We take 9 films with (001) faces and compare their surface energy and mean nearest-neighbour distance, calculated with PET-OMAD-S using UPET.

```
crystal       crystal structure    film  surface energy (J/m²)  mean nearest-neighbour distance (Å)
BeAu(001)                 P2_13   4.7 Å                   1.21                               2.3047
WSiGe(001)                 C2/m   6.0 Å                   1.62                               2.5959
YB12(001)                 Fm-3m   7.5 Å                   3.35                               1.7511
HfC(001)              rock salt  20.9 Å                   1.91                               2.2720
Ti2N(001)                rutile   7.5 Å                   2.72                               1.9814
PdSi(001)                  Pmmn   5.0 Å                   1.15                               2.4158
Li2Pt3B(001)             P4_332   5.1 Å                   1.69                               2.2386
PbBi(001)             rock salt   6.4 Å                   0.14                               3.0364
ScAu2(001)               I4/mmm   8.8 Å                   1.56                               2.8453
```

Looking at mean nearest-neighbour distance, the range runs from 1.7511 Å for YB12(001) up to 3.0364 Å for PbBi(001). As the mean nearest-neighbour distance goes up, the surface energy mostly goes down. WSiGe(001) breaks this: its mean nearest-neighbour distance is larger than that of BeAu(001), 2.5959 Å against 2.3047 Å, yet its surface energy is higher, 1.62 J/m² against 1.21 J/m².